Crystals that contain tin: calculated mean nearest-neighbour distance and minimum direct gap

The table below lists the mean nearest-neighbour distance and minimum direct gap of 12 crystals that contain tin, calculated at the PBE+D3(BJ) level with GPAW.

\begin{tabular}{lrr}
\hline
crystal & mean nearest-neighbour distance (Å) & minimum direct gap (eV) \\
\hline
SnH4 (Pban) & 1.72 & 4.93 \\
MgSn3O4 (Amm2) & 2.11 & 2.04 \\
SiSn3S8 (P-3m1) & 2.52 & 1.39 \\
SrSnO2 (P4mm) & 2.28 & 1.23 \\
MgSn5O6 (Pm) & 2.09 & 1.17 \\
Sn3Se4S2 (P-1) & 2.64 & 0.86 \\
PtSnSeS3 (Pm) & 2.45 & 0.84 \\
Sn5Se8S2 (P-3m1) & 2.69 & 0.82 \\
ZrSnSe2S2 (P-3m1) & 2.63 & 0.81 \\
ZrSn3Se8 (P-3m1) & 2.71 & 0.76 \\
HfSnI8 (P2) & 2.80 & 0.58 \\
TiSn3Se6S2 (P3m1) & 2.64 & 0.39 \\
\hline
\end{tabular}

Among the crystals in the table, SnH4 has the largest minimum direct gap (4.93 eV), whereas TiSn3Se6S2 has the smallest (0.39 eV). In general, a larger mean nearest-neighbour distance goes along with a smaller minimum direct gap in this set.

This trend does not hold for every pair, however. Of SiSn3S8 and MgSn5O6, SiSn3S8 has the larger mean nearest-neighbour distance (2.52 Å against 2.09 Å), yet its minimum direct gap (1.39 eV) is larger than that of MgSn5O6 (1.17 eV). A mean minimum direct gap of 0.75 eV is found for the 6 crystals that contain selenium, against 1.89 eV for the remaining crystals.